Computed Young's modulus and Poisson's ratio for a set of crystals of three elements

For 10 crystals of three elements, the Young's modulus and Poisson's ratio given below were obtained from CHGNet 0.3.0 calculations performed with the chgnet package.

| crystal | structure | Young's modulus (GPa) | Poisson's ratio |
|---|---|---|---|
| HfGeO4 | R-3m | 162.1 | 0.3840 |
| TaWO5 | Amm2 | 133.4 | 0.3665 |
| ZnCoO2 | Cm | 67.3 | 0.3849 |
| ZnCd3Se4 | P-43m | 14.7 | 0.4483 |
| NiCu5O8 | R-3m | 79.1 | 0.4078 |
| Ga2SbAs | P-4m2 | 23.8 | 0.3986 |
| Bi2TeO2 | I4/mmm | 22.6 | 0.4467 |
| TaSbO4 | Cmmm | 120.3 | 0.3747 |
| BaMoO3 | cubic perovskite | 60.4 | 0.4135 |
| MgCrO3 | cubic perovskite | 51.2 | 0.4420 |

Crystals with a higher Young's modulus tend to have a lower Poisson's ratio. One departure from the trend involves BaMoO3 and Ga2SbAs: BaMoO3 has the higher Young's modulus of the two (60.4 GPa versus 23.8 GPa) but the higher Poisson's ratio (0.4135 versus 0.3986). The highest Poisson's ratio in the table is that of ZnCd3Se4, at 0.4483, whereas TaWO5, at 0.3665, has the lowest.